The density and mean nearest-neighbour distance shown for these 10 crystals of space group P4/mmm are calculated values, obtained with PET-OMat-S in UPET. Mean atomic masses are fixed by the formula alone and are not outputs of the calculations.

| crystal | density (g/cm³) | mean atomic mass (u) | mean nearest-neighbour distance (Å) |
|---|---|---|---|
| MnAl2Cu | 5.4 | 43 | 2.60 |
| La6AlSb | 6.5 | 123 | 3.52 |
| Fe5Co4Pd | 8.6 | 62 | 2.48 |
| ScHfAg2 | 9.1 | 110 | 2.96 |
| BaPd2Bi2 | 9.1 | 154 | 2.99 |
| Co4Ni5Mo3 | 9.6 | 68 | 2.53 |
| Hg3PtTeSe3 | 10.2 | 145 | 2.85 |
| MnNi2PtMo4 | 11.4 | 94 | 2.63 |
| TiTa3C4 | 12.0 | 80 | 2.19 |
| CoNiPt2 | 15.7 | 127 | 2.65 |

Sorting the table by mean atomic mass reveals a broad trend: crystals with a higher mean atomic mass mostly have a larger mean nearest-neighbour distance too. TiTa3C4 and MnAl2Cu do not fit the pattern. The mean atomic mass of TiTa3C4, 80 u, is higher than that of MnAl2Cu, 43 u, but its mean nearest-neighbour distance is smaller: 2.19 Å versus 2.60 Å. Comparing Hg3PtTeSe3 with La6AlSb gives one more exception. The higher mean atomic mass belongs to Hg3PtTeSe3, at 145 u against 123 u, but its mean nearest-neighbour distance of 2.85 Å is still smaller than the 3.52 Å of La6AlSb. At the top stands La6AlSb, whose mean nearest-neighbour distance of 3.52 Å is the largest in the table. At the other end lies TiTa3C4, at 2.19 Å.